**Data on crystals of four elements: mean nearest-neighbour distance and formation energy**

For 11 crystals of four elements, the mean nearest-neighbour distance and formation energy were calculated with rev-vdW-DF2 using CP2K, and the results are given below. The column of mean atomic mass is derived from the formula alone and involves no calculation.

```
crystal      structure  mean nearest-neighbour distance (Å)  formation energy (eV/atom)  mean atomic mass (u)
Ti2NbMoN4         P2/m                                 2.13                      −1.400                  42.6
Si5Ge3PbC3        P3m1                                 2.22                       0.195                  50.1
Al4GaInAs6        C222                                 2.50                      −0.431                  61.8
TaNbWSi6          Fmm2                                 2.66                      −0.322                  69.6
ZrSi2Te8C         P3m1                                 2.44                       0.686                  98.4
GaIn4Sb2As3         Cm                                 2.66                      −0.131                  99.7
YRe2SiC           Cmcm                                 2.20                      −0.460                 100.3
ZrHfWSe6          P3m1                                 2.64                      −0.980                 103.0
WSn3Te7S            Pm                                 2.83                      −0.125                 122.1
Y2Pt2BiSb          R3m                                 2.86                      −1.070                 149.8
Ag2PbBiI          P3m1                                 2.99                      −0.054                 151.8
```

- Of all entries, Ag2PbBiI has the largest mean nearest-neighbour distance (2.99 Å) and Ti2NbMoN4 the smallest (2.13 Å).
- Crystals with a higher mean atomic mass mostly have a larger mean nearest-neighbour distance as well.
- Compare YRe2SiC and Al4GaInAs6: the mean atomic mass is 100.3 u for YRe2SiC and 61.8 u for Al4GaInAs6, while the mean nearest-neighbour distance is 2.20 Å and 2.50 Å. So the crystal with the higher mean atomic mass here has the smaller mean nearest-neighbour distance.